Table: gap between filled and empty levels and substitution energy of nickel-doped crystals

The following 7 nickel-doped crystals were calculated with PBE in GPAW. The table gives their gap between filled and empty levels and substitution energy.

| crystal | crystal structure | defect | gap between filled and empty levels (eV) | substitution energy (eV) |
|---|---|---|---|---|
| Nb2MnCoSb2 | R3m | Ni-doped, cell of 24 atoms | 0.000 | 0.790 |
| CuAgS | Cmcm | Ni-doped, cell of 24 atoms | 0.000 | 0.177 |
| MgCuP | Pnma | Ni-doped, cell of 24 atoms | 0.000 | −0.371 |
| AlCuS2 | I-42d | Ni-doped, cell of 32 atoms | 0.040 | 0.716 |
| Ba2TiSnO6 | Fm-3m | Ni-doped, cell of 40 atoms | 0.127 | 4.330 |
| CoCO3 | R-3c | Ni-doped, cell of 40 atoms | 0.483 | −0.079 |
| TiPtGe | half-Heusler | Ni-doped, cell of 24 atoms | 0.884 | 0.674 |

In this set, the substitution energy does not follow the gap between filled and empty levels in any clear way. The largest and smallest values of substitution energy are found for Ni-doped Ba2TiSnO6 (4.330 eV) and Ni-doped MgCuP (−0.371 eV) respectively.

The energies refer to neutral defects and to exchange of atoms with the pure elements.